Crystals of space group C2/m, Young's modulus, refractive index and transverse speed of sound

This entry collects 9 crystals of space group C2/m. For each one I list the Young's modulus, refractive index and transverse speed of sound, calculated in the unnamed plane-wave code at the PBE level.

| crystal | Young's modulus (GPa) | long-wavelength refractive index | transverse speed of sound (km/s) |
|---|---|---|---|
| Na2LiBi3S6 | 58.1 | 2.945 | 2.1 |
| Sc4AlN5 | 357.3 | 3.193 | 5.9 |
| Sr2SiN2Cl2 | 41.1 | 1.882 | 2.2 |
| Cs2LaYZn2Te6 | 19.8 | 2.511 | 1.2 |
| Sc4GaN5 | 315.9 | 3.210 | 5.2 |
| Ba2SiN2Cl2 | 33.5 | 1.872 | 1.9 |
| Sc4InN5 | 318.1 | 3.143 | 5.0 |
| NaLi2Bi3S6 | 56.6 | 3.012 | 2.1 |
| Sc4In3N7 | 279.0 | 3.102 | 4.3 |

As a rough rule, a higher Young's modulus comes with a higher refractive index in these crystals. One exception is Na2LiBi3S6: its Young's modulus is higher than that of NaLi2Bi3S6 (58.1 GPa against 56.6 GPa), yet its refractive index is lower (2.945 against 3.012). Mean refractive index: 3.162 over the 4 crystals that contain scandium, 2.444 over all others. The refractive index of Sc4GaN5, 3.210, is the highest refractive index here, while that of Ba2SiN2Cl2, 1.872, is the lowest refractive index. I followed one element down its group: Sc4AlN5 3.193, Sc4GaN5 3.210, Sc4InN5 3.143. The refractive index goes up at some steps and down at others.